Computed band gap, effective hole mass and effective electron mass for crystals that contain oxygen

For 11 crystals that contain oxygen, we calculated band gap, effective hole mass and effective electron mass with WC in SIESTA 5.4.2. The results are in the table. Geometries were taken from an earlier relaxation with PBE. Mean atomic masses come from the formulas, not from the calculations.

| crystal | structure | band gap (eV) | mean atomic mass (u) | hole mass (mₑ) | electron mass (mₑ) |
|---|---|---|---|---|---|
| LaScAl2O6 | R32 | 3.73 | 33 | 0.98 | 2.16 |
| Lu2TaNbO8 | P2 | 3.47 | 63 | 1.91 | 3.78 |
| ZnCdC2O6 | R-3 | 3.04 | 30 | 1.86 | 0.68 |
| Ba3ZrTi2O9 | Amm2 | 2.60 | 50 | 1.45 | 0.79 |
| BaTiO3 | C222_1 | 2.12 | 47 | 1.76 | 0.80 |
| Na6AgAuO4 | Cmmm | 1.71 | 42 | 4.03 | 0.91 |
| ScGaCu2O4 | P-31m | 1.46 | 38 | 2.41 | 0.58 |
| Li2Nb2PbO7 | I4/mmm | 1.45 | 43 | 1.12 | 0.42 |
| SrLi2Nb2O7 | I4/mmm | 1.44 | 33 | 1.67 | 0.40 |
| TaNbV2O10 | Pm | 1.44 | 38 | 3.96 | 1.26 |
| MgZn2CdO4 | P3m1 | 0.49 | 41 | 0.51 | 0.14 |

In effective electron mass, MgZn2CdO4 sits at the bottom with 0.14 mₑ. Lu2TaNbO8 sits at the top with 3.78 mₑ. The band gap and the effective electron mass mostly go together: a larger band gap usually means a larger effective electron mass. The trend fails for ZnCdC2O6 and TaNbV2O10. ZnCdC2O6 has the larger band gap of the two, 3.04 eV against 1.44 eV. Still, its effective electron mass is smaller, at 0.68 mₑ against 1.26 mₑ.